**Crystals of three elements and their computed net spin moment per atom and density of states near the Fermi level**

The values of net spin moment per atom and density of states near the Fermi level below were calculated, not measured. They cover 13 crystals of three elements and were obtained with LDA in GPAW. The geometries used here were relaxed with PBEsol first. Unlike the other columns, the mean atomic mass follows from the formula and was not calculated.

```
crystal            net moment per atom (μB)  DOS within 0.2 eV of the Fermi level (states/eV per atom)  mean atomic mass (u)
Fe2CoPt (I4/mmm)                      1.702                                                        1.2                    91
Fe3Pd3Pt2 (P-4m2)                     1.289                                                        1.0                   110
MnCo2Pb (Heusler)                     1.264                                                        0.4                    95
FeNi2Pd (P4/mmm)                      1.141                                                        0.8                    70
Co2PdPt (C2/m)                        1.050                                                        1.1                   105
MnFePt6 (Fm-3m)                       1.049                                                        0.9                   160
Mn2GaB (Pmn2_1)                       0.828                                                        0.8                    48
CrCoGe (P6_3/mmc)                     0.603                                                        1.3                    61
NaVS2 (R3m)                           0.493                                                        1.1                    35
Ti2CrN3 (P-3m1)                       0.303                                                        0.5                    32
MnCrB8 (P2/m)                         0.039                                                        0.3                    19
AlCuRu (Imma)                         0.000                                                        1.0                    64
KTiSe2 (R3m)                          0.000                                                        0.8                    61
```

The 4 crystals that contain iron have a mean net spin moment per atom of 1.295 μB. The others average 0.509 μB. Where the mean atomic mass is higher, the net spin moment per atom is usually larger too.

One exception involves MnFePt6 and Fe2CoPt. Of the two, MnFePt6 has the higher mean atomic mass, 160 u to 91 u. Its net spin moment per atom, at 1.049 μB, is smaller than the 1.702 μB of Fe2CoPt. AlCuRu and NaVS2 form one more exception. AlCuRu has the higher mean atomic mass of the two, 64 u against 35 u. Its net spin moment per atom is smaller all the same, 0.000 μB against 0.493 μB.